Calculated with LDA (VWN) in FLEUR, the Fermi velocity and density of states near the Fermi level of 14 crystals of three elements are collected in the table below. Structures used here come from an earlier relaxation with PBEsol. Unlike the other columns, the mean atomic mass comes directly from the formula.

```
crystal     structure  mean atomic mass (u)  mean Fermi velocity (×10⁵ m/s)  DOS within 0.2 eV of the Fermi level (states/eV per atom)
TiVGe2           Pmmm                  61.0                             3.7                                                        0.7
Ti2CN          P4/mmm                  30.4                             6.1                                                        0.3
Ni2AuSn       Heusler                 108.3                             6.7                                                        0.5
Sn2CO            R-3m                  66.4                             6.1                                                        0.4
Hf2MnCo        P4/mmm                 117.7                             2.7                                                        0.6
Ni2BiBr         P-4m2                 101.6                             1.6                                                        0.6
TaNiSi   half-Heusler                  89.2                             3.8                                                        0.7
TiInCu2       Heusler                  72.4                             4.4                                                        0.5
LiIn2Pt       Heusler                 107.9                            10.9                                                        0.3
FeCoPd           Imm2                  73.7                             2.4                                                        1.1
Pt2SiGe        P4/mmm                 122.7                             6.8                                                        0.5
NaMoO2           R-3m                  37.7                             6.5                                                        0.3
CuSbTe2          R-3m                 110.1                             8.7                                                        0.3
CuAgSn2          Pmm2                 102.2                             9.2                                                        0.4
```

The highest Fermi velocity in the table belongs to LiIn2Pt (10.9 ×10⁵ m/s), the lowest to Ni2BiBr (1.6 ×10⁵ m/s). As a rule, a higher Fermi velocity goes with a lower density of states near the Fermi level in this table, though not in every case. Pt2SiGe and Ti2CN go against this tendency. The Fermi velocity of Pt2SiGe is higher (6.8 ×10⁵ m/s against 6.1 ×10⁵ m/s), but its density of states near the Fermi level is higher (0.5 states/eV per atom against 0.3 states/eV per atom). A further exception is CuAgSn2: its Fermi velocity of 9.2 ×10⁵ m/s is higher than the 6.5 ×10⁵ m/s of NaMoO2, yet its density of states near the Fermi level, 0.4 states/eV per atom, is higher than that of NaMoO2 (0.3 states/eV per atom).